### A computational survey of elastic constant C12 and mean nearest-neighbour distance in crystals of space group P4/mmm that contain aluminium

Using MACE 0.3.16 at the MACE-MPA-0 level, I obtained the elastic constant C12 and mean nearest-neighbour distance for 17 crystals of space group P4/mmm that contain aluminium, as tabulated below.

| crystal | C12 (GPa) | mean nearest-neighbour distance (Å) |
|---|---|---|
| TaAl | 126 | 2.82 |
| Ta3AlRu2 | 147 | 2.76 |
| ZrVAl6 | 74 | 2.75 |
| Ti2AlCo | 91 | 2.68 |
| AlTlNi2 | 65 | 2.66 |
| Al5Ni | 87 | 2.66 |
| TaAl5CuW | 175 | 2.65 |
| Al3Cu2Pt | 141 | 2.61 |
| TaAlCo2 | 140 | 2.53 |
| VAlCo2 | 177 | 2.49 |
| NbAlPb2O6 | 105 | 2.12 |
| YSc2AlN4 | 60 | 2.12 |
| La3Al2CoO9 | 122 | 2.07 |
| ScAlIn2O6 | 125 | 2.07 |
| Nd2TiAlO6 | 123 | 2.06 |
| MgAlNi6C2 | 102 | 2.04 |
| HfAl2SnO6 | 146 | 2.00 |

The elastic constant C12 does not follow the mean nearest-neighbour distance in any clear way here.